## Crystals that contain rhodium and their mean nearest-neighbour distance and formation energy

We calculated the mean nearest-neighbour distance and formation energy of 17 crystals that contain rhodium with SCAN, using VASP 6.6.1, and the results are listed below. Unlike the other columns, the mean atomic mass is taken from the formula and not from the calculations.

| crystal | mean nearest-neighbour distance (Å) | formation energy (eV/atom) | mean atomic mass (u) |
|---|---|---|---|
| Ag3Rh (Cu3Au type) | 2.83 | 0.24 | 106.6 |
| NbRh3 (Cu3Au type) | 2.73 | −0.57 | 100.4 |
| RhIr (R-3m) | 2.67 | −0.04 | 147.6 |
| Rh3Ru (Cu3Au type) | 2.67 | 0.05 | 102.5 |
| RhRu3 (Cu3Au type) | 2.65 | 0.09 | 101.5 |
| Ti2Al2Cu2PtRh (P-4m2) | 2.61 | −0.86 | 71.8 |
| AgRhRu2 (P3m1) | 2.59 | 0.16 | 103.2 |
| TaRh (P4/nmm) | 2.59 | −0.47 | 141.9 |
| LiAl2Rh (Heusler) | 2.58 | −0.87 | 41.0 |
| AlRh (CsCl type) | 2.57 | −1.32 | 64.9 |
| Co2AgRh (P3m1) | 2.49 | 0.17 | 82.2 |
| PtRhSi (half-Heusler) | 2.41 | −0.99 | 108.7 |
| ScRh3B (Pm-3m) | 2.21 | −0.85 | 72.9 |
| RhAgO2 (R-3m) | 2.19 | −0.67 | 60.7 |
| NaRhO2 (R-3m) | 2.14 | −1.47 | 39.5 |
| LiRhO2 (R-3m) | 2.08 | −1.55 | 35.5 |
| Li2InRhO4 (P-3m1) | 1.86 | −1.60 | 37.0 |

On the whole, a higher formation energy goes with a larger mean nearest-neighbour distance in this table. Expect some exceptions. Compare Co2AgRh with NbRh3: Co2AgRh has a higher formation energy (0.17 eV/atom versus −0.57 eV/atom), and still its mean nearest-neighbour distance of 2.49 Å is smaller than the 2.73 Å of NbRh3. Among these crystals, Ag3Rh has the largest mean nearest-neighbour distance (2.83 Å) and Li2InRhO4 the smallest (1.86 Å).